Elastic constant C13, effective hole mass and elastic constant C33 across crystals of three elements

Table below has 10 crystals of three elements. Columns: elastic constant C13, effective hole mass and elastic constant C33. All values calculated with PBEsol in SIESTA.

| crystal | C13 (GPa) | hole mass (mₑ) | C33 (GPa) |
|---|---|---|---|
| NaGaS2 (I4/mcm) | 11 | 0.7 | 134 |
| AlInO3 (R-3c) | 100 | 1.9 | 318 |
| YAlN2 (R-3m) | 97 | 0.4 | 413 |
| CaWS4 (I4_1/a) | 36 | 1.1 | 56 |
| K2Na3Cl5 (I4/mmm) | 8 | 2.1 | 53 |
| InAlN2 (R-3m) | 93 | 0.7 | 478 |
| Sc2InN3 (P-3m1) | 99 | 0.4 | 381 |
| B2PN (P-4m2) | 115 | 0.2 | 497 |
| GaBN2 (R3m) | 110 | 0.6 | 644 |
| CsKBr2 (P-3m1) | 11 | 1.4 | 29 |

- For elastic constant C13, B2PN is at the top with 115 GPa and K2Na3Cl5 at the bottom with 8 GPa.
- Trend: higher elastic constant C33, higher elastic constant C13. It holds for most rows, not all.
- One case that does not fit: InAlN2 against AlInO3. The elastic constant C33 of InAlN2 is higher (478 GPa against 318 GPa). Its elastic constant C13 is lower (93 GPa against 100 GPa).